Formation energy and density, crystals that contain yttrium

This table gives 19 crystals that contain yttrium with their formation energy and density, calculated in SevenNet with SevenNet-0.

| crystal | formation energy (eV/atom) | density (g/cm³) |
|---|---|---|
| Y2Hf2O7 (Fd-3m) | −3.59 | 7.4 |
| YScO3 (Pnma) | −3.57 | 4.8 |
| Y2O3 (R-3c) | −3.54 | 5.0 |
| YScO3 (R3) | −3.48 | 4.3 |
| Y3TaO7 (C222_1) | −3.44 | 6.2 |
| Y2ScAlO6 (P4/mmm) | −3.14 | 4.9 |
| Y2TaNbO8 (P-4m2) | −3.13 | 5.3 |
| Na3YF6 (Fm-3m) | −3.11 | 2.7 |
| KYZr2O6 (Amm2) | −3.10 | 4.6 |
| YSc3In4O12 (R3) | −2.55 | 5.6 |
| YIn3O6 (R3) | −2.08 | 6.4 |
| YSc6GaN8 (P-1) | −1.67 | 4.8 |
| Y2Sc6AlInN10 (Pm) | −1.57 | 5.1 |
| Y2Si3As4O3 (P-42_1m) | −1.34 | 4.1 |
| YAl4N5 (R-3m) | −1.16 | 4.5 |
| YSn2 (Cmce) | −0.55 | 6.6 |
| YAl3 (Fm-3m) | −0.26 | 3.7 |
| YAg3 (Fm-3m) | −0.25 | 8.1 |
| YVCoAu (Amm2) | −0.04 | 8.6 |

Between density and formation energy the table shows no evident link. Density is almost the same for Y2O3 and Y2Sc6AlInN10, 5.0 g/cm³ and 5.1 g/cm³, while formation energy differs clearly: −3.54 eV/atom against −1.57 eV/atom.